Project table of films that contain thallium with mean nearest-neighbour distance and work function

For this entry we calculated the mean nearest-neighbour distance and work function of 11 films that contain thallium, using PBEsol as implemented in VASP.

```
crystal,crystal structure,film,mean nearest-neighbour distance (Å),work function (eV)
RbNaTl2(001),–,"8 Å, Rb at the surface",3.3503,2.1
BaMg2Tl(110),Heusler,5.4 Å,3.1793,2.4
Y3Mg3InTl2(10-10),–,"13 Å, In at the surface",2.9798,3.4
YMgTl(10-10),–,"13 Å, Tl at the surface",2.9793,3.4
Li2MgTl(110),Heusler,9.4 Å,2.9459,3.5
TlCu2Se2(101),I4/mmm,3.7 Å,2.4636,5.2
TlNi2Se2(101),I4/mmm,3.7 Å,2.4334,4.5
TlCu2S2(101),I4/mmm,7.1 Å,2.4057,5.3
TlAuP2(11-20),R3m,4.0 Å,2.3643,5.0
TlNi2S2(101),I4/mmm,10.7 Å,2.3218,4.9
TlFeNiS2(100),I-4m2,5.5 Å,2.2850,4.4
```

No crystal in the table has a mean nearest-neighbour distance above that of RbNaTl2(001) (3.3503 Å) or below that of TlFeNiS2(100) (2.2850 Å). There is a rough trend in the table: a larger work function mostly comes with a smaller mean nearest-neighbour distance. Take TlCu2Se2(101) (work function 5.2 eV, mean nearest-neighbour distance 2.4636 Å) and TlFeNiS2(100) (work function 4.4 eV, mean nearest-neighbour distance 2.2850 Å). The first has the larger work function, but its mean nearest-neighbour distance is larger, which goes against the trend.